I used UPET with PET-OMat-S to calculate the mean nearest-neighbour distance, maximum zone-centre phonon frequency without LO shift and formation energy of the 12 crystals of space group I4/mmm in this table. I did not calculate the mean atomic mass. It is fixed by the formula of each crystal.

| crystal | mean nearest-neighbour distance (Å) | max. phonon at Γ, no LO shift (cm⁻¹) | mean atomic mass (u) | formation energy (eV/atom) |
|---|---|---|---|---|
| Cu3Pb | 2.7788 | 160.67 | 99 | 0.251 |
| GdRu2Pb2 | 2.8250 | 210.73 | 155 | 0.209 |
| Ni4AgSn2Sb | 2.5781 | 208.84 | 88 | 0.170 |
| SrIn2Si2 | 2.7942 | 370.55 | 75 | -0.088 |
| CaAl2 | 2.9385 | 271.72 | 31 | -0.115 |
| EuAl4 | 2.7530 | 379.51 | 52 | -0.303 |
| GdCr2Ge2 | 2.5823 | 291.15 | 81 | -0.329 |
| CoNi4Si10 | 2.3277 | 393.61 | 38 | -0.386 |
| Pb3SeS2 | 2.9950 | 175.44 | 127 | -0.549 |
| ZrHf2C3 | 2.3198 | 612.57 | 81 | -0.973 |
| Ti5C2N3 | 2.1265 | 621.31 | 31 | -1.449 |
| Zr7HfN8 | 2.2824 | 475.30 | 58 | -1.815 |

Ti5C2N3 has the highest maximum zone-centre phonon frequency without LO shift in the table, 621.31 cm⁻¹, and Cu3Pb has the lowest maximum zone-centre phonon frequency without LO shift, 160.67 cm⁻¹. On the whole, the maximum zone-centre phonon frequency without LO shift is lower where the mean nearest-neighbour distance is larger. One pair that does not fit is SrIn2Si2 (mean nearest-neighbour distance 2.7942 Å, maximum zone-centre phonon frequency without LO shift 370.55 cm⁻¹) and Ni4AgSn2Sb (mean nearest-neighbour distance 2.5781 Å, maximum zone-centre phonon frequency without LO shift 208.84 cm⁻¹). The mean nearest-neighbour distance of SrIn2Si2 is larger, and still its maximum zone-centre phonon frequency without LO shift is higher. CaAl2 and Cu3Pb also go against the trend: CaAl2 has the larger mean nearest-neighbour distance (2.9385 Å against 2.7788 Å), yet its maximum zone-centre phonon frequency without LO shift is higher, 271.72 cm⁻¹ against 160.67 cm⁻¹ for Cu3Pb. For Cu3Pb I get a mean nearest-neighbour distance of 2.7788 Å and for SrIn2Si2 one of 2.7942 Å, so nearly the same. Their maximum zone-centre phonon frequencies without LO shift, 160.67 cm⁻¹ and 370.55 cm⁻¹, are clearly apart.